### Ionisation energy, band gap and electron affinity of films with (110) faces: calculated values

Using GPAW at the HSE06@PBE level, the ionisation energy, band gap and electron affinity were worked out for 12 films with (110) faces, as the table shows. The calculations started from structures that had already been relaxed with PBEsol.

```
crystal        crystal structure                     film  ionisation energy (eV)  band gap (eV)  electron affinity (eV)
BAs(110)             zinc blende                   11.8 Å                     5.5          0.908                    4.54
AlGa2Sb3(110)             C222_1                   17.4 Å                     4.8          0.909                    3.92
InAlN2(110)                I-42d                    6.6 Å                     6.1          2.025                    4.05
ZnSe(110)                      –  10 Å, Se at the surface                     6.3          2.848                    3.48
BaSrS2(110)                    –   8 Å, Ba at the surface                     4.2          2.984                    1.23
GeO2(110)                 rutile                   15.7 Å                     9.2          3.153                    6.01
SrCaS2(110)                    –   8 Å, Ca at the surface                     5.4          3.378                    1.98
C(110)                   diamond          3.8 Å, H-capped                     4.5          3.585                    0.91
MgO(110)               rock salt                   11.9 Å                     6.0          3.716                    2.27
SnC(110)             zinc blende          3.6 Å, H-capped                     5.5          3.858                    1.63
Na4H3F(110)               P4/mmm                    4.7 Å                     5.0          4.096                    0.88
LiF(110)               rock salt                   15.6 Å                     9.0          8.082                    0.91
```

Crystals with a larger electron affinity mostly had a smaller band gap. Not every pair followed this tendency. GeO2(110) had the larger electron affinity (6.01 eV against 3.92 eV for AlGa2Sb3(110)), yet its band gap was larger: 3.153 eV against 0.909 eV.